### Table of density of states near the Fermi level, minimum optical phonon frequency and volume per atom for crystals that contain titanium

For 9 crystals that contain titanium, the density of states near the Fermi level, minimum optical phonon frequency and volume per atom were calculated with LDA, using CP2K 2026.2, and are collected in the table.

| crystal | structure | DOS within 0.2 eV of the Fermi level (states/eV per atom) | min. optical phonon at Γ (cm⁻¹) | volume per atom (Å³) |
|---|---|---|---|---|
| TiSnSe4 | C2/m | 0.346 | 46.25 | 22.60 |
| TiNiSi2 | Pmmn | 0.337 | 133.55 | 12.66 |
| TiSi | Pnma | 0.288 | 173.10 | 14.15 |
| TiSi2 | Fddd | 0.353 | 186.69 | 13.54 |
| TiH2 | fluorite | 0.555 | 1184.22 | 6.79 |
| Ti2As3P2Cl3 | Cm | 0.587 | −46.36 | 19.76 |
| Ti2SiGe | Pmmm | 0.573 | 81.69 | 14.51 |
| TiSi | P4/nmm | 0.981 | −87.24 | 14.47 |
| TiVGe2 | P4/mmm | 0.803 | 88.40 | 15.49 |

Where the minimum optical phonon frequency is higher, the volume per atom is usually smaller. Not all crystals follow this pattern. For TiSnSe4, the minimum optical phonon frequency is 46.25 cm⁻¹ and thus higher than the −87.24 cm⁻¹ of TiSi (P4/nmm), while the volume per atom of TiSnSe4 (22.60 Å³) is larger than that of TiSi (P4/nmm) (14.47 Å³). At the top of the range in minimum optical phonon frequency stands TiH2 with 1184.22 cm⁻¹. At the bottom stands TiSi (P4/nmm) with −87.24 cm⁻¹. LDA usually gives volumes slightly smaller than measured, and so densities slightly too high. Imaginary phonon frequencies are listed as negative values in the table. Where such values occur, the structure is not stable in the given form.